### Lattice thermal conductivity at 300 K and elastic constant C11 for crystals of two elements

The lattice thermal conductivity at 300 K and elastic constant C11 below were calculated for 6 crystals of two elements with PBEsol, using Quantum ESPRESSO 7.5.

```
crystal              lattice thermal conductivity at 300 K (W/(m K))  C11 (GPa)
SiC (P6_3mc)                                                  364.45      497.1
Be2C (antifluorite)                                           112.07      583.1
MgF2 (rutile)                                                  19.63      134.8
MgC2 (I4/mmm)                                                  15.84      103.4
K2O (antifluorite)                                              3.44       68.6
CdAs2 (I4_122)                                                  3.00       50.5
```

Elastic constant C11 ranges from 50.5 GPa for CdAs2 to 583.1 GPa for Be2C. By and large, the crystals with the higher elastic constant C11 are also those with the higher lattice thermal conductivity at 300 K. Against this tendency, the elastic constant C11 of Be2C exceeds that of SiC (583.1 GPa against 497.1 GPa), while its lattice thermal conductivity at 300 K is lower: 112.07 W/(m K) against 364.45 W/(m K). Mean elastic constant C11: 394.5 GPa for the 3 crystals that contain carbon, 84.6 GPa for the rest.